**Mean nearest-neighbour distance, work function and surface energy of films that contain nickel**

Using the unnamed code with PBEsol, the mean nearest-neighbour distance, work function and surface energy were calculated for 9 films that contain nickel. The table shows the results.

```
crystal        crystal structure    film  mean nearest-neighbour distance (Å)  work function (eV)  surface energy (J/m²)
ScNiSb(110)         half-Heusler  10.7 Å                                 2.54                3.93                   1.60
HfGaNi(10-10)              P-62m  17.6 Å                                 2.53                4.07                   2.44
Ni3Sn3Bi(010)                 Cm   4.1 Å                                 2.52                4.36                   1.01
Al2NiPt(100)                P2_1  14.2 Å                                 2.46                4.54                   1.80
FeNi2(110)                I4/mmm   7.0 Å                                 2.42                4.79                   2.72
NiSi(001)                  P2_13   4.5 Å                                 2.27                4.80                   1.19
Co3Ni2Pt(001)           I4_1/amd   5.3 Å                                 2.50                4.84                   2.94
FeCo4Ni4(001)             I4/mmm   3.5 Å                                 2.36                4.86                   2.79
NiAs(010)                 Cmc2_1  10.8 Å                                 2.31                4.92                   1.06
```

No clear connection between surface energy and work function appears among the crystals listed. For the surface energy, the extremes are Co3Ni2Pt(001) at 2.94 J/m² and Ni3Sn3Bi(010) at 1.01 J/m².